# Table of Debye temperature, Young's modulus and density for crystals that contain arsenic

With MACE, the Debye temperature, Young's modulus and density were computed at the MACE-MPA-0+D3(BJ) level for 10 crystals that contain arsenic, which are collected in the following table. Unlike the other columns, the mean atomic mass is determined by the composition alone and does not come from the calculations.

\begin{tabular}{lrrrrr}
\hline
crystal & structure & elastic Debye temperature (K) & Young's modulus (GPa) & mean atomic mass (u) & density (g/cm³) \\
\hline
Al3As2P & Imm2 & 404 & 100.6 & 43.63 & 3.32 \\
Be2SiGeAs4 & I-4 & 383 & 111.5 & 52.30 & 4.54 \\
Al4SbAs2P & P3m1 & 353 & 88.2 & 51.31 & 3.64 \\
Al4As3PO16 & I-4 & 342 & 42.4 & 25.82 & 2.64 \\
Zn2Sn2AsP3 & C2 & 301 & 84.0 & 67.00 & 4.80 \\
AlGa5SbAs5 & P2 & 293 & 84.5 & 72.66 & 5.09 \\
Hf2AsBrO2 & P2\_1 & 284 & 115.4 & 90.63 & 9.31 \\
In3As2P & Cmc2\_1 & 240 & 65.8 & 87.55 & 5.26 \\
In4As3P & P-43m & 225 & 59.5 & 89.38 & 5.31 \\
AgBiAsI & R3m & 116 & 23.8 & 129.67 & 7.75 \\
\hline
\end{tabular}

For most crystals in the table, a higher mean atomic mass is accompanied by a lower Debye temperature. Against this tendency, the Debye temperature of Be2SiGeAs4 (383 K) is higher than that of Al4As3PO16 (342 K), even though the mean atomic mass of Be2SiGeAs4 (52.30 u) is higher than that of Al4As3PO16 (25.82 u). Of all entries, Al3As2P has the highest Debye temperature, at 404 K, and AgBiAsI the lowest, at 116 K. Averaged over the 4 crystals that contain aluminium, the Debye temperature is 348 K. For the other crystals the average is 258 K. Calculations like these leave open whether all of the crystals can be made, and some of them exist only on paper.